The table below holds the surface energy, electron affinity, band gap and mean nearest-neighbour distance of 14 films that contain phosphorus, obtained from PBEsol calculations performed in the unnamed plane-wave code.

```
crystal             crystal structure    film  surface energy (J/m²)  electron affinity (eV)  band gap (eV)  mean nearest-neighbour distance (Å)
Al2GaP3(11-20)                   P3m1   9.7 Å                  0.964                     4.7           0.89                               2.3401
Mg3P2(11-20)                    P-3m1  12.4 Å                  0.953                     3.4           0.92                               2.5544
AlP(11-20)                   wurtzite   9.7 Å                  0.912                     4.0           1.80                               2.3355
Al5As2P3(100)                    Imm2   7.9 Å                  0.906                     4.4           1.24                               2.3567
AlGa4P5(11-20)                    R3m   7.7 Å                  0.898                     4.3           1.15                               2.3317
EuZn2P2(11-20)                  P-3m1   4.0 Å                  0.868                     3.1           0.26                               2.4489
AlGaAsP(010)                       Cm  11.8 Å                  0.840                     4.4           0.96                               2.3680
Ga3As2P(11-20)                   P3m1   9.9 Å                  0.736                     4.3           0.72                               2.3858
AlGa3InP5(11-20)                  R3m   3.9 Å                  0.667                     3.8           1.86                               2.3113
Ga2InP3(10-10)                 P6_3mc  10.2 Å                  0.640                     4.1           1.00                               2.3661
AlGa2In3As3P3(010)                 Cm  18.3 Å                  0.532                     4.1           0.77                               2.4447
In6SbAs3P2(10-10)                P31m  12.9 Å                  0.528                     4.2           0.83                               2.5792
In5Sb2AsP2(11-20)                 R3m   6.5 Å                  0.512                     4.6           0.35                               2.6216
In3SbAsP(100)                    Imm2   8.7 Å                  0.510                     4.1           0.62                               2.6126
```

- A larger band gap mostly goes with a smaller mean nearest-neighbour distance.
- Mg3P2(11-20) departs from this trend: its band gap of 0.92 eV exceeds the 0.72 eV of Ga3As2P(11-20), yet its mean nearest-neighbour distance of 2.5544 Å is larger than the 2.3858 Å of Ga3As2P(11-20).
- Averaged over the 7 crystals that contain aluminium, the band gap is 1.24 eV. The remaining crystals average 0.67 eV.